The table lists density, mean nearest-neighbour distance and density of states near the Fermi level for 10 crystals that contain oxygen, calculated with HISS in the unnamed plane-wave code. Unlike the other columns, mean atomic mass is fixed by the formula.

```
crystal,structure,density (g/cm³),mean nearest-neighbour distance (Å),mean atomic mass (u),DOS within 0.2 eV of the Fermi level (states/eV per atom)
Ti3PO2,P-3m1,5.1,2.1915,34.4,0.6
Ti3AsO2,P-3m1,6.0,2.1974,41.8,0.6
RuO2,rutile,7.3,1.8798,44.4,0.1
SrCuO2,P4/mmm,5.8,2.1111,45.8,0.1
NiAgO2,R-3m,7.2,1.9840,49.6,0.3
VSnO2,R-3m,6.2,2.0998,50.4,0.1
Y3ScO,Pm-3m,4.6,2.6554,65.5,1.1
VPbO2,R-3m,8.4,2.1408,72.5,0.1
IrO2,rutile,12.0,1.9380,74.7,0.4
Y3InO,Pm-3m,6.1,2.5798,79.5,0.5
```

Crystals with a larger mean nearest-neighbour distance mostly have a higher density of states near the Fermi level as well. An exception: VPbO2 has a larger mean nearest-neighbour distance than IrO2 (2.1408 Å, 1.9380 Å), while its density of states near the Fermi level of 0.1 states/eV per atom is lower than the 0.4 states/eV per atom of IrO2. The same break in the trend shows for SrCuO2 and NiAgO2. The mean nearest-neighbour distance of SrCuO2 is larger, 2.1111 Å against 1.9840 Å, while its density of states near the Fermi level (0.1 states/eV per atom) is lower than that of NiAgO2 (0.3 states/eV per atom).